## Tantalum-doped crystals that contain nitrogen: calculated distance to the site's neighbours and change in volume per atom

For 16 tantalum-doped crystals that contain nitrogen, we calculated the distance to the site's neighbours and change in volume per atom using PBEsol as implemented in VASP 6.6.1, and the results are collected here.

```
crystal    crystal structure                                                               defect  mean distance to neighbours (Å)  change in volume (%)
Ti2Nb2CN3             I4/mmm                                           Ta-doped, cell of 32 atoms                            2.148                   0.0
Zr4Al2CN               P-3m1                                           Ta-doped, cell of 32 atoms                            2.175                  -1.2
Ti2NbN3               I4/mmm                                           Ta-doped, cell of 30 atoms                            2.117                   0.1
MoN2                P6_3/mmc                                           Ta-doped, cell of 24 atoms                            2.103                   1.1
ZrHfN2                P4/mmm  Ta-doped, −0.8% biaxial strain in the (001) plane, cell of 32 atoms                            2.220                  -0.4
Zr3HfN4                Pm-3m                                           Ta-doped, cell of 32 atoms                            2.276                  -0.5
W4MoN5                 P-6m2                                           Ta-doped, cell of 40 atoms                            2.190                   0.3
Nb4Al2CN               P-3m1                                           Ta-doped, cell of 32 atoms                            2.151                  -0.1
CaN2                  I4/mmm                                           Ta-doped, cell of 24 atoms                            2.370                  -0.2
Nb3CN2                 P-6m2                                           Ta-doped, cell of 24 atoms                            2.197                   0.0
TiNbCN                P4/mmm                                           Ta-doped, cell of 32 atoms                            2.161                   0.0
NbCrN                 P4/nmm                                           Ta-doped, cell of 24 atoms                            2.156                   0.0
Nb2Cr2CN                P4mm                                           Ta-doped, cell of 24 atoms                            2.169                   0.0
Zr2HfN3                P-3m1                                           Ta-doped, cell of 24 atoms                            2.233                  -1.1
Hf2CN                   C2/m                                           Ta-doped, cell of 32 atoms                            2.246                  -0.6
Zr2CN                   R-3m                                           Ta-doped, cell of 28 atoms                            2.248                  -1.1
```

Crystals with a larger change in volume per atom tend to have a smaller distance to the site's neighbours. Ta-doped CaN2 and Ta-doped Zr4Al2CN go against this trend: Ta-doped CaN2 has the larger change in volume per atom of the two (-0.2 % against -1.2 %), yet its distance to the site's neighbours is larger (2.370 Å against 2.175 Å).